Crystals of space group Ama2 that contain tin, lattice parameter b, formation energy and volume per atom

6 crystals of space group Ama2 that contain tin, lattice parameter b, formation energy and volume per atom. All values calculated with SevenNet-0 in SevenNet.

| crystal | b (Å) | formation energy (eV/atom) | volume per atom (Å³) |
|---|---|---|---|
| Ni2CuSn | 9.3735 | −0.15 | 13.30 |
| MgZnSn2As4 | 8.4701 | −0.25 | 27.56 |
| Zn2SnPbAs4 | 8.3448 | −0.10 | 27.28 |
| CuAgHgSnSe4 | 8.3135 | −0.24 | 27.28 |
| Zn2GeSnAs4 | 8.1894 | −0.16 | 25.03 |
| Zn2SiSnAs4 | 8.1573 | −0.16 | 24.50 |

The largest lattice parameter b belongs to Ni2CuSn, at 9.3735 Å. The smallest belongs to Zn2SiSnAs4, at 8.1573 Å. In this table, lattice parameter b does not follow volume per atom in any clear way.